**Crystals that contain carbon: calculated band gap, effective electron mass and effective hole mass**

The table lists the band gap, effective electron mass and effective hole mass of 7 crystals that contain carbon, calculated with GFN1-xTB in tblite. The crystal structures were relaxed beforehand with a different method, r2SCAN.

| crystal | structure | band gap (eV) | electron mass (mₑ) | hole mass (mₑ) |
|---|---|---|---|---|
| Si7GeC8 | P3m1 | 2.38 | 0.54 | 0.996 |
| SiC | R3m | 2.27 | 0.58 | 0.927 |
| Si7GeC8 | R3m | 2.10 | 0.58 | 1.002 |
| Si6SnC7 | R3m | 1.98 | 0.77 | 1.557 |
| Si7SnC8 | P3m1 | 1.93 | 0.82 | 1.723 |
| Si7PbC8 | P3m1 | 1.51 | 0.57 | 1.603 |
| ZrSi7C8 | P3m1 | 0.88 | 1.70 | 1.455 |

Most crystals with a larger effective hole mass show a smaller band gap, although the pattern is not strict. The tendency does not hold for Si7SnC8 and ZrSi7C8. With 1.723 mₑ against 1.455 mₑ, Si7SnC8 leads in effective hole mass, while its band gap of 1.93 eV is larger than the 0.88 eV of ZrSi7C8.